Using VASP with PBE, we obtained the density of states near the Fermi level and density of 9 crystals that contain vanadium, listed in the table below.

| crystal | structure | DOS within 0.2 eV of the Fermi level (states/eV per atom) | density (g/cm³) |
|---|---|---|---|
| NbV2Si6 | C222 | 0.517 | 5.0 |
| VWC | Pmn2_1 | 0.537 | 11.6 |
| V3Sn | P6_3/mmc | 1.335 | 7.2 |
| Ta2VOs | Heusler | 0.635 | 15.7 |
| VCuSO2 | P4/mmm | 0.277 | 4.5 |
| V2PtP2Br2 | C2/m | 0.528 | 6.5 |
| ScVSi2 | Pmc2_1 | 0.374 | 4.1 |
| VTlSnC | P3m1 | 0.625 | 7.7 |
| HfV2MoN4 | P2/m | 0.423 | 9.0 |

The density and the density of states near the Fermi level tend to move together. Where the density is higher, the density of states near the Fermi level is mostly higher too. VWC and V3Sn go against this tendency. VWC has the higher density (11.6 g/cm³ against 7.2 g/cm³), yet its density of states near the Fermi level, 0.537 states/eV per atom, is lower than that of V3Sn, 1.335 states/eV per atom. Another exception appears for HfV2MoN4 and V2PtP2Br2. The density of HfV2MoN4 is higher (9.0 g/cm³ against 6.5 g/cm³), while its density of states near the Fermi level of 0.423 states/eV per atom is lower than the 0.528 states/eV per atom of V2PtP2Br2. No crystal in the table exceeds the density of states near the Fermi level of V3Sn, and none falls below that of VCuSO2.